Using UPET 0.3.1, the change in volume per atom and distance to the site's neighbours were calculated at the PET-OMat-S level for 10 lithium-doped crystals that contain oxygen, and the values are summarised in the following table.

| crystal | crystal structure | defect | change in volume (%) | mean distance to neighbours (Å) |
|---|---|---|---|---|
| Mg2TiGeO6 | R3 | Li-doped, cell of 40 atoms | 0.53 | 2.24 |
| MgTiO3 | R-3 | Li-doped, cell of 40 atoms | 0.53 | 2.19 |
| MgZnSi2O6 | R3 | Li-doped, cell of 40 atoms | 0.08 | 2.19 |
| BiFeO3 | R3c | Li-doped, cell of 40 atoms | -0.48 | 2.18 |
| Mg2ZnO3 | P2/m | Li-doped, cell of 48 atoms | -0.41 | 2.17 |
| Ni3TeO6 | R3 | Li-doped, cell of 40 atoms | -0.38 | 2.17 |
| Mg4ZnO5 | R-3m | Li-doped, cell of 40 atoms | 0.22 | 2.17 |
| MgZnCdO3 | Cm | Li-doped, cell of 36 atoms | -0.45 | 2.03 |
| ZnNi2O4 | I4_1/a | Li-doped, cell of 28 atoms | -1.46 | 1.99 |
| Mg3Zn2CdO6 | P31m | Li-doped, cell of 36 atoms | -0.48 | 1.98 |

The largest distance to the site's neighbours in the table is that of Li-doped Mg2TiGeO6 (2.24 Å), and the smallest is that of Li-doped Mg3Zn2CdO6 (1.98 Å). Crystals with a larger change in volume per atom generally have a larger distance to the site's neighbours as well.

This tendency is not without exceptions. Li-doped Mg2ZnO3 has a larger change in volume per atom than Li-doped BiFeO3 (-0.41 % against -0.48 %), yet its distance to the site's neighbours is smaller (2.17 Å against 2.18 Å). Crystals that contain zinc, of which there are 6, show a mean distance to the site's neighbours of 2.09 Å, against 2.20 Å for the rest of the table.